**The density of states near the Fermi level and Fermi velocity of selected crystals of two elements, as calculated**

For 9 crystals of two elements, we report the density of states near the Fermi level and Fermi velocity as obtained from calculations with r2SCAN+rVV10, run in VASP. Structural relaxation was done in a separate, earlier step with LDA, and the values here were computed on the resulting structures. Unlike the other columns, the mean atomic mass is not calculated in these runs. It is derived from the formula alone.

\begin{tabular}{lrrrr}
\hline
crystal & structure & mean atomic mass (u) & DOS within 0.2 eV of the Fermi level (states/eV per atom) & mean Fermi velocity (×10⁵ m/s) \\
\hline
PdPt & R-3m & 150.75 & 1.7 & 3.8 \\
CoMo2 & fluorite & 83.61 & 1.2 & 3.5 \\
CoPd & R-3m & 82.68 & 1.0 & 4.0 \\
VN & zinc blende & 32.47 & 0.9 & 2.6 \\
NbN & zinc blende & 53.46 & 0.6 & 4.1 \\
InSi & zinc blende & 71.45 & 0.6 & 7.6 \\
Ti2Ag & I4/mmm & 67.87 & 0.6 & 3.8 \\
GaSi & zinc blende & 48.90 & 0.5 & 8.2 \\
Hf2Cu & I4/mmm & 140.18 & 0.4 & 4.2 \\
\hline
\end{tabular}

Looking at the Fermi velocity and the density of states near the Fermi level side by side, one tends to fall as the other rises: a higher Fermi velocity mostly comes with a lower density of states near the Fermi level. Set against VN, PdPt breaks the pattern: with 3.8 ×10⁵ m/s its Fermi velocity is higher than the 2.6 ×10⁵ m/s of VN, but with 1.7 states/eV per atom its density of states near the Fermi level is higher than the 0.9 states/eV per atom of VN. Among the crystals listed, the highest Fermi velocity belongs to GaSi (8.2 ×10⁵ m/s) and the lowest Fermi velocity to VN (2.6 ×10⁵ m/s).